We computed the ionisation energy and minimum direct gap of 9 films that contain scandium with r2SCAN+rVV10 in VASP 6.6.1. The values are listed below. Before these calculations, the structures were relaxed with a different method, PBEsol.

```
crystal          crystal structure                     film  ionisation energy (eV)  minimum direct gap (eV)
Sc2Al3N5(001)                    –  10 Å, Sc at the surface                    2.62                      0.8
Sc2CS(11-20)                  P3m1                    5.6 Å                    3.61                      1.3
Sc2S3(010)                    C2/m                   21.9 Å                    5.68                      1.4
Sc4InN5(001)                  I4/m                    6.8 Å                    4.11                      1.6
ScGaO3(10-10)             P6_3/mmc                   11.4 Å                    5.10                      2.3
ScAlN2(11-20)                 P3m1                   10.0 Å                    4.47                      2.6
BaLaScHfO6(001)                  –   9 Å, Sc at the surface                    6.10                      4.1
ScTaO4(010)                   P2/c                   11.4 Å                    7.35                      4.5
ScPO4(110)                I4_1/amd                    9.3 Å                    8.24                      4.9
```

Looking down the table, one sees that the ionisation energy mostly follows the minimum direct gap: crystals with a larger minimum direct gap usually have a higher ionisation energy. The trend does not hold for ScAlN2(11-20) and Sc2S3(010). Although ScAlN2(11-20) has the larger minimum direct gap of the two (2.6 eV against 1.4 eV), its ionisation energy is lower than that of Sc2S3(010) (4.47 eV against 5.68 eV). Among the crystals in the table, ScPO4(110) has the largest minimum direct gap (4.9 eV) and Sc2Al3N5(001) has the smallest minimum direct gap (0.8 eV). For the 4 crystals that contain oxygen, the mean minimum direct gap comes to 4.0 eV. The other crystals give a mean of 1.5 eV.